Computed band gaps for crystals of space group P3m1

The table below lists the band gaps of 8 crystals of space group P3m1, as calculated with PBEsol in FLEUR. The crystal structures used here had previously been relaxed with PBE. Unlike the other columns, the mean atomic mass derives from the chemical formula alone.

| crystal | band gap (eV) | mean atomic mass (u) |
|---|---|---|
| ScCuTe2 | 0.20 | 91 |
| InAg9AuBi | 0.00 | 124 |
| MgHgO2 | 0.00 | 64 |
| InAg9GeBi | 0.00 | 114 |
| Al2GaN3 | 2.78 | 28 |
| ZnCd3Se4 | 0.44 | 90 |
| Al4As3P | 1.55 | 45 |
| Sr2GaIn2Pb | 0.00 | 114 |

A tendency is apparent: where the band gap is larger, the mean atomic mass is usually lower. The tendency is not followed by ScCuTe2 and MgHgO2. Here ScCuTe2 has the larger band gap, 0.20 eV compared with 0.00 eV, while its mean atomic mass of 91 u is higher than the value of 64 u for MgHgO2. A mean band gap of 0.00 eV is obtained for the 3 crystals that contain indium, against 0.99 eV for all others.